**Density of states near the Fermi level and lattice parameter a of crystals of space group Pmc2_1 that contain germanium**

The table lists density of states near the Fermi level and lattice parameter a for 12 crystals of space group Pmc2_1 that contain germanium, calculated with PBE in VASP.

```
crystal	DOS within 0.2 eV of the Fermi level (states/eV per atom)	a (Å)
FeNiGe2	0.768	3.27
Co2SiGe	0.701	3.04
TiPtGe2	0.599	3.46
IrRuGe2	0.438	3.10
CoNiGe2	0.372	3.42
CoNiSiGe	0.361	3.26
NiPdSiGe	0.294	3.45
NiPtSiGe	0.278	3.55
CoPtGe2	0.276	3.56
PdPtGe2	0.264	3.70
CoPtSiGe	0.252	3.47
Pt2SiGe	0.252	3.69
```

The 6 crystals that contain platinum have a mean density of states near the Fermi level of 0.320 states/eV per atom, the others one of 0.489 states/eV per atom. A higher density of states near the Fermi level tends to go with a smaller lattice parameter a in this set. The trend breaks for TiPtGe2 and CoNiSiGe. Although the density of states near the Fermi level of TiPtGe2 is higher, at 0.599 states/eV per atom against 0.361 states/eV per atom, its lattice parameter a of 3.46 Å is larger than the 3.26 Å of CoNiSiGe.